# Crystals of space group P4/nmm and their band gaps

For 7 crystals of space group P4/nmm I have computed the band gaps with HSEsol, using VASP 6.6.1. The results are collected in the table below. Before these calculations, I relaxed the structures with a different method, r2SCAN. I have included the mean atomic mass for reference. It is taken from the formula, not computed.

\begin{tabular}{lrr}
\hline
crystal & mean atomic mass (u) & band gap (eV) \\
\hline
BaSrZrTiO6 & 46.00 & 3.8 \\
MgSnO2 & 43.75 & 2.1 \\
HfSiSe & 95.18 & 0.0 \\
SrMnSn & 87.09 & 0.2 \\
CaFeAsF & 47.46 & 0.0 \\
CaZnBiF & 83.36 & 0.7 \\
CaMgBiF & 73.09 & 1.1 \\
\hline
\end{tabular}

I find that band gap and mean atomic mass tend to move in opposite directions: where the band gap is larger, the mean atomic mass is usually lower. I note an exception in CaZnBiF and CaFeAsF. Although CaZnBiF has a larger band gap (0.7 eV) than CaFeAsF (0.0 eV), its mean atomic mass of 83.36 u is higher than the 47.46 u found for CaFeAsF.